In this exercise we look at 15 crystals of two elements. For each one, the mean nearest-neighbour distance and density were calculated with SevenNet-l3i5, using SevenNet 0.13.0.

\begin{tabular}{lrr}
\hline
crystal & mean nearest-neighbour distance (Å) & density (g/cm³) \\
\hline
VO2 (fluorite) & 2.0641 & 5.1 \\
Si2Sn (Imm2) & 2.4690 & 3.8 \\
SiGe (C2/m) & 2.4013 & 3.8 \\
Si5C (P3m1) & 2.1219 & 2.5 \\
PdPt2 (CdI2 type) & 2.8046 & 17.6 \\
SnF2 (rutile) & 2.3836 & 4.4 \\
ScCu2 (I4/mmm) & 2.6997 & 6.2 \\
GeSn (Imm2) & 2.6269 & 5.4 \\
Au4W (I4/m) & 2.8652 & 18.3 \\
SbO2 (C2/c) & 2.0233 & 6.2 \\
AlPt (P4/mmm) & 2.6951 & 12.5 \\
Si5Sn3 (P-43m) & 2.4987 & 4.0 \\
ScNi2 (cubic Laves) & 2.5792 & 6.6 \\
WSi (CsCl type) & 2.6502 & 12.3 \\
NbCr2 (cubic Laves) & 2.6016 & 7.8 \\
\hline
\end{tabular}

In most rows, the mean nearest-neighbour distance is larger when the density is higher. This is a tendency rather than a strict rule. A departure from this is found for SbO2 and Si2Sn. Although the density of SbO2 is higher (6.2 g/cm³ versus 3.8 g/cm³), its mean nearest-neighbour distance is smaller (2.0233 Å versus 2.4690 Å). The density ranges from 2.5 g/cm³ for Si5C up to 18.3 g/cm³ for Au4W.